# Results for point defects in crystals that contain gallium: defect formation energy, maximum shift of a host atom and outward shift of the neighbours

The table below lists the defect formation energy, maximum shift of a host atom and outward shift of the neighbours of 9 point defects in crystals that contain gallium, all of which were calculated with MACE-MPA-0 in MACE 0.3.16.

| crystal | crystal structure | defect | defect formation energy (eV) | max. shift of a host atom (Å) | mean outward shift of neighbours (Å) |
|---|---|---|---|---|---|
| AlGaB2N4 | P3m1 | B-on-Ga antisite, cell of 32 atoms | -1.627 | 0.352 | -0.23 |
| Al2GaAs2P | P3m1 | P-on-As antisite (next to 4 Al), cell of 24 atoms | -0.279 | 0.077 | -0.06 |
| Ga2Ag9Sn | P-3m1 | Sn-on-Ga antisite, cell of 36 atoms | 0.037 | 0.072 | 0.06 |
| Ga2In3AsP4 | R3m | As-on-P antisite (site 3 of 4), cell of 30 atoms | 0.112 | 0.091 | 0.07 |
| AlGaIn2S6 | R3 | Ga-on-In antisite (site 1 of 2), cell of 30 atoms | 0.168 | 0.131 | -0.10 |
| Ga2BiAs | P-4m2 | As vacancy, cell of 31 atoms | 1.686 | 0.687 | -0.60 |
| AlGaIn2P4 | Cm | P-on-Ga antisite (site 1 of 2), cell of 32 atoms | 2.045 | 0.142 | -0.08 |
| GaAlAs2 | R3m | As vacancy (next to 4 Ga), cell of 31 atoms | 2.790 | 0.568 | -0.37 |
| Ga3InO6 | Cm | O vacancy (site 6 of 6), cell of 29 atoms | 4.708 | 0.347 | -0.09 |

Among these crystals, the As vacancy in Ga2BiAs has the largest maximum shift of a host atom, at 0.687 Å, while the Sn-on-Ga antisite in Ga2Ag9Sn has the smallest, at 0.072 Å. The table suggests that a larger outward shift of the neighbours goes, more often than not, with a smaller maximum shift of a host atom. The comparison between the As-on-P antisite in Ga2In3AsP4 and the P-on-As antisite in Al2GaAs2P runs the other way. Although the outward shift of the neighbours of the As-on-P antisite in Ga2In3AsP4 is larger, at 0.07 Å against -0.06 Å, its maximum shift of a host atom is larger, at 0.091 Å against 0.077 Å. If we group together the 3 crystals that contain phosphorus, their mean maximum shift of a host atom comes to 0.103 Å, while the other crystals average 0.359 Å.

Defect energies are reported for neutral defects, with atoms exchanged against the pure elements.